### Results for crystals that contain zinc: minimum direct gaps

Scope: 11 crystals that contain zinc. Quantities: minimum direct gaps. Method: PBE+D3(BJ), run in Quantum ESPRESSO 7.5. The geometries used here come from an earlier relaxation with r2SCAN. No calculation is needed for the mean atomic mass, which follows from the formula.

\begin{tabular}{lrrr}
\hline
crystal & structure & mean atomic mass (u) & minimum direct gap (eV) \\
\hline
ZnCS3 & R-3c & 34.71 & 1.09 \\
ZnCO3 & R-3c & 25.08 & 4.69 \\
Zn2CdHgS4 & Cm & 71.50 & 0.84 \\
Zn2SnO4 & Pbam & 44.78 & 1.43 \\
MgZnO2 & R3m & 30.42 & 1.74 \\
ZnCd5Te6 & P31m & 116.09 & 0.74 \\
Mg3Zn3Se5S & Cm & 58.00 & 1.73 \\
Mg3Zn5O8 & Pm & 32.99 & 1.64 \\
ZnS & P4\_2/mnm & 48.72 & 2.30 \\
ZnCd2HgS4 & P3m1 & 77.38 & 0.64 \\
ZnF2 & rutile & 34.46 & 3.57 \\
\hline
\end{tabular}

The minimum direct gap and the mean atomic mass tend to move in opposite directions. Where the minimum direct gap is larger, the mean atomic mass is mostly lower. One exception is Mg3Zn3Se5S against ZnCS3: Mg3Zn3Se5S has the larger minimum direct gap (1.73 eV against 1.09 eV), yet its mean atomic mass is higher (58.00 u against 34.71 u). The minimum direct gap ranges from 0.64 eV for ZnCd2HgS4 to 4.69 eV for ZnCO3.